# Young's modulus, transverse speed of sound, mean nearest-neighbour distance and lattice parameter c in crystals of space group I-42d

The table lists the Young's modulus, transverse speed of sound, mean nearest-neighbour distance and lattice parameter c of 7 crystals of space group I-42d, calculated with WC in SIESTA 5.4.2.

```json
[
  {"crystal": "AgInTe2", "Young's modulus (GPa)": 36, "transverse speed of sound (km/s)": 1.499, "mean nearest-neighbour distance (Å)": 2.78, "c (Å)": 12.87},
  {"crystal": "CdSnSb2", "Young's modulus (GPa)": 46, "transverse speed of sound (km/s)": 1.762, "mean nearest-neighbour distance (Å)": 2.82, "c (Å)": 13.00},
  {"crystal": "ZnSnSb2", "Young's modulus (GPa)": 59, "transverse speed of sound (km/s)": 2.023, "mean nearest-neighbour distance (Å)": 2.70, "c (Å)": 12.76},
  {"crystal": "InAlSb2", "Young's modulus (GPa)": 64, "transverse speed of sound (km/s)": 2.243, "mean nearest-neighbour distance (Å)": 2.71, "c (Å)": 12.69},
  {"crystal": "AlInAs2", "Young's modulus (GPa)": 84, "transverse speed of sound (km/s)": 2.634, "mean nearest-neighbour distance (Å)": 2.51, "c (Å)": 11.77},
  {"crystal": "ZnGeAs2", "Young's modulus (GPa)": 99, "transverse speed of sound (km/s)": 2.725, "mean nearest-neighbour distance (Å)": 2.45, "c (Å)": 11.28},
  {"crystal": "ZnSiAs2", "Young's modulus (GPa)": 112, "transverse speed of sound (km/s)": 3.071, "mean nearest-neighbour distance (Å)": 2.40, "c (Å)": 10.97}
]
```

Among the entries, the highest Young's modulus belongs to ZnSiAs2, at 112 GPa, and the lowest to AgInTe2, at 36 GPa. Every crystal holds the same position in the ranking by Young's modulus as in the ranking by transverse speed of sound. The 3 crystals that contain arsenic have a mean Young's modulus of 98 GPa, the others one of 51 GPa.